### Crystals of space group I-4 that contain sulfur and their Poisson's ratio, density, Debye temperature and minimum optical phonon frequency

Calculations with PET-MAD-S 1.6, run in UPET 0.3.1, provide the Poisson's ratio, density, Debye temperature and minimum optical phonon frequency of the 13 crystals of space group I-4 that contain sulfur listed below.

| crystal | Poisson's ratio | density (g/cm³) | elastic Debye temperature (K) | min. optical phonon at Γ (cm⁻¹) |
|---|---|---|---|---|
| MgHg4S5 | 0.3872 | 6.443 | 164.5 | 23.77 |
| MgCd4S5 | 0.3786 | 4.252 | 223.5 | 59.07 |
| ZnAg2SiS4 | 0.3898 | 4.365 | 226.1 | 28.14 |
| CuAgHgGeS4 | 0.3561 | 5.542 | 228.7 | 33.14 |
| BeAg2SnS4 | 0.3535 | 4.606 | 249.9 | 39.58 |
| GaAg2BS4 | 0.3846 | 4.681 | 250.5 | 32.43 |
| MgCu4S5 | 0.4052 | 4.005 | 263.1 | 89.13 |
| AlGaAg2S4 | 0.3528 | 4.274 | 263.8 | 42.50 |
| BeAg2GeS4 | 0.3448 | 4.459 | 275.5 | 39.36 |
| Al2CuAgS4 | 0.3455 | 3.714 | 323.3 | 53.28 |
| LiAl2AgS4 | 0.3223 | 2.992 | 329.6 | 67.05 |
| Li2AlInS4 | 0.2918 | 2.764 | 331.3 | 113.93 |
| GaCu2BS4 | 0.2847 | 4.287 | 431.9 | 86.27 |

The density ranges from 2.764 g/cm³ for Li2AlInS4 to 6.443 g/cm³ for MgHg4S5. As a rule, those crystals whose minimum optical phonon frequency is higher have a density that is lower. An exception is GaCu2BS4 compared with Al2CuAgS4. Its minimum optical phonon frequency is higher: 86.27 cm⁻¹ versus 53.28 cm⁻¹. Its density is higher: 4.287 g/cm³ versus 3.714 g/cm³.